## Lattice parameter a and density of crystals of space group F-43m that contain arsenic

The table holds calculated lattice parameter a and density of 11 crystals of space group F-43m that contain arsenic. Method: MACE-MPA-0. Program: MACE. The column for mean atomic mass is not a result of the calculations. It is taken from the formula.

| crystal | mean atomic mass (u) | a (Å) | density (g/cm³) |
|---|---|---|---|
| Al2AsP | 40.0 | 11.198 | 3.0 |
| CsRbAgAsCl6 | 61.4 | 10.557 | 3.5 |
| GaAlAs2 | 61.6 | 11.460 | 4.4 |
| Ga2AsP | 61.3 | 11.243 | 4.6 |
| In2AsP | 83.9 | 12.160 | 5.0 |
| GaInAs2 | 83.6 | 11.975 | 5.2 |
| BaCaLaAsO6 | 48.7 | 8.390 | 5.5 |
| BaNaCeAsO6 | 47.1 | 8.228 | 5.6 |
| KNaTaAsO6 | 41.4 | 7.736 | 5.9 |
| BaCaLuAsO6 | 52.3 | 8.070 | 6.6 |
| InAu4As | 162.9 | 7.894 | 13.2 |

Sorted by lattice parameter a, the crystals show a mostly falling density. A crystal with a larger lattice parameter a usually has a lower density. Compare In2AsP and Al2AsP. For In2AsP, the lattice parameter a is 12.160 Å, for Al2AsP it is 11.198 Å. So the lattice parameter a of In2AsP is larger. But the density of In2AsP, 5.0 g/cm³, is higher than that of Al2AsP, 3.0 g/cm³.